For 6 crystals of space group P2/m that contain platinum, the lattice parameters a were calculated with PBE using the unnamed code. The results are tabulated below. The column for mean atomic mass came from the chemical formula alone, not from any calculation.

| crystal | mean atomic mass (u) | a (Å) |
|---|---|---|
| Cu3PtSn4 | 107.6 | 5.2194 |
| TiTaPt2Si4 | 91.4 | 4.8524 |
| Fe2NiPt | 91.4 | 4.4707 |
| Fe3NiPt | 84.3 | 6.3922 |
| Fe3Co2Pt | 80.1 | 6.4401 |
| Pt3RhO8 | 68.0 | 4.6018 |

The mean atomic mass and the lattice parameter a did not follow each other in any clear way here. The 3 crystals that contain iron had a mean lattice parameter a of 5.7677 Å. The others had a mean of 4.8912 Å. At the top of the range for lattice parameter a stood Fe3Co2Pt with 6.4401 Å, and at the bottom stood Fe2NiPt with 4.4707 Å.